Calculated band gap, surface energy and mean nearest-neighbour distance for films that contain phosphorus

This memo covers 8 films that contain phosphorus. For each, band gap, surface energy and mean nearest-neighbour distance were calculated with r2SCAN, using VASP.

```
crystal	crystal structure	film	band gap (eV)	surface energy (J/m²)	mean nearest-neighbour distance (Å)
Mg2PCl(11-20)	P-6m2	6.7 Å	2.081	0.4	2.5314
AlIn2P3(010)	Cc	3.5 Å	2.556	0.6	2.3860
K2PbPCl(100)	Cmmm	6.5 Å	0.000	0.1	2.9831
CuP2(001)	P2_1/c	3.4 Å	0.000	1.0	2.1574
BaCd2P2(10-11)	P-3m1	3.4 Å	1.621	0.5	2.6990
Cd2PCl(11-20)	P3m1	8.6 Å	1.175	0.2	2.5049
BP(110)	zinc blende	11.2 Å	0.487	2.1	1.9323
Al2GaAsP2(11-20)	P3m1	7.8 Å	1.593	0.9	2.3471
```

BP(110) has the highest surface energy in the table, at 2.1 J/m². K2PbPCl(100) has the lowest, at 0.1 J/m². Sorting by mean nearest-neighbour distance roughly reverses the order by surface energy. A larger mean nearest-neighbour distance mostly means a lower surface energy. An exception: BaCd2P2(10-11) has a larger mean nearest-neighbour distance than Cd2PCl(11-20) (2.6990 Å, 2.5049 Å), but a higher surface energy (0.5 J/m², 0.2 J/m²). The 3 crystals that contain chlorine have a mean surface energy of 0.2 J/m². The others average 1.0 J/m².